# Calculated c-axis phonon-limited resistivity at 300 K and electron mean free path at 300 K of crystals of three elements

The following values of c-axis phonon-limited resistivity at 300 K and electron mean free path at 300 K were computed for 9 crystals of three elements. All calculations were performed with PBEsol in the unnamed code.

```json
[
  {"crystal": "Ga4CuIr", "structure": "I422", "c-axis phonon-limited resistivity at 300 K (μΩ cm)": 37, "electron mean free path at 300 K (nm)": 4},
  {"crystal": "La2Y2O", "structure": "P4/mmm", "c-axis phonon-limited resistivity at 300 K (μΩ cm)": 104, "electron mean free path at 300 K (nm)": 2},
  {"crystal": "YNi2P2", "structure": "I4/mmm", "c-axis phonon-limited resistivity at 300 K (μΩ cm)": 12, "electron mean free path at 300 K (nm)": 11},
  {"crystal": "LaRu2Ge2", "structure": "I4/mmm", "c-axis phonon-limited resistivity at 300 K (μΩ cm)": 10, "electron mean free path at 300 K (nm)": 10},
  {"crystal": "ZrTaC2", "structure": "P-6m2", "c-axis phonon-limited resistivity at 300 K (μΩ cm)": 31, "electron mean free path at 300 K (nm)": 3},
  {"crystal": "Al2CuIr", "structure": "P4/mmm", "c-axis phonon-limited resistivity at 300 K (μΩ cm)": 10, "electron mean free path at 300 K (nm)": 17},
  {"crystal": "SrPd2Ge2", "structure": "I4/mmm", "c-axis phonon-limited resistivity at 300 K (μΩ cm)": 24, "electron mean free path at 300 K (nm)": 4},
  {"crystal": "TiMoGe2", "structure": "P4mm", "c-axis phonon-limited resistivity at 300 K (μΩ cm)": 48, "electron mean free path at 300 K (nm)": 8},
  {"crystal": "BaMgIn3", "structure": "I-4m2", "c-axis phonon-limited resistivity at 300 K (μΩ cm)": 52, "electron mean free path at 300 K (nm)": 9}
]
```

On the whole, a longer electron mean free path at 300 K is accompanied by a lower c-axis phonon-limited resistivity at 300 K, though some exceptions occur. Exceptions do occur. For BaMgIn3, an electron mean free path at 300 K of 9 nm is found together with a c-axis phonon-limited resistivity at 300 K of 52 μΩ cm, and for ZrTaC2, an electron mean free path at 300 K of 3 nm together with a c-axis phonon-limited resistivity at 300 K of 31 μΩ cm. Thus BaMgIn3 has the longer electron mean free path at 300 K, but its c-axis phonon-limited resistivity at 300 K is higher.